### Calculated work function and density of states near the Fermi level for films with (110) faces

The table lists 9 films with (110) faces with their work function and density of states near the Fermi level. I calculated all values with optB86b-vdW in VASP 6.6.1. Before these calculations, all structures were relaxed with PBE.

| crystal | crystal structure | film | work function (eV) | DOS within 0.2 eV of the Fermi level (states/eV per atom) |
|---|---|---|---|---|
| AlRh(110) | CsCl type | 8.5 Å | 4.997 | 0.4 |
| W(110) | – | 11 Å, W at the surface | 4.957 | 0.7 |
| AlNi(110) | CsCl type | 6.1 Å | 4.864 | 0.6 |
| Al2NiCu(110) | P4/mmm | 4.1 Å | 4.822 | 0.4 |
| Mo(110) | bcc | 8.9 Å | 4.813 | 1.0 |
| FeNi(110) | – | 9 Å, Fe at the surface | 4.785 | 1.0 |
| TiPd(110) | Pmma | 9.6 Å | 4.306 | 1.2 |
| ScCu(110) | CsCl type | 13.8 Å | 3.730 | 0.9 |
| ZrC(110) | rock salt | 10.0 Å | 3.502 | 0.3 |

Across this table, knowing the density of states near the Fermi level says little about the work function.